Crystals of four elements, with calculated density, formation energy, mean nearest-neighbour distance and density of states near the Fermi level

The table below lists density, formation energy, mean nearest-neighbour distance and density of states near the Fermi level for 9 crystals of four elements, calculated with PBE in CP2K.

| crystal | density (g/cm³) | formation energy (eV/atom) | mean nearest-neighbour distance (Å) | DOS within 0.2 eV of the Fermi level (states/eV per atom) |
|---|---|---|---|---|
| In2B2SbP3 (Cmm2) | 4.8 | 0.137 | 2.19 | 0.32 |
| AlGa3Sb3N (P3m1) | 5.0 | 0.129 | 2.43 | 0.21 |
| TaWSi3Ge (Amm2) | 9.9 | -0.259 | 2.66 | 0.24 |
| Pd2Pt2Si3Ge (Pm) | 10.0 | -0.550 | 2.46 | 0.26 |
| Cs2AlCuBr6 (P4/mmm) | 4.3 | -1.264 | 2.82 | 0.12 |
| Hf2NbCN2 (P3m1) | 11.7 | -1.462 | 2.22 | 0.29 |
| HfTiTaN3 (P3m1) | 11.7 | -1.525 | 2.19 | 0.39 |
| Hf2TiNb2N5 (I4mm) | 10.0 | -1.529 | 2.18 | 0.36 |
| Sr2TaRuO6 (C2/m) | 7.1 | -2.526 | 2.12 | 0.34 |

The data indicate that a smaller mean nearest-neighbour distance is usually found alongside a higher density of states near the Fermi level. Compared with Sr2TaRuO6, HfTiTaN3 has a higher density of states near the Fermi level, 0.39 states/eV per atom against 0.34 states/eV per atom. Its mean nearest-neighbour distance, however, is larger: 2.19 Å against 2.12 Å. Of all entries, Cs2AlCuBr6 has the largest mean nearest-neighbour distance (2.82 Å) and Sr2TaRuO6 the smallest (2.12 Å).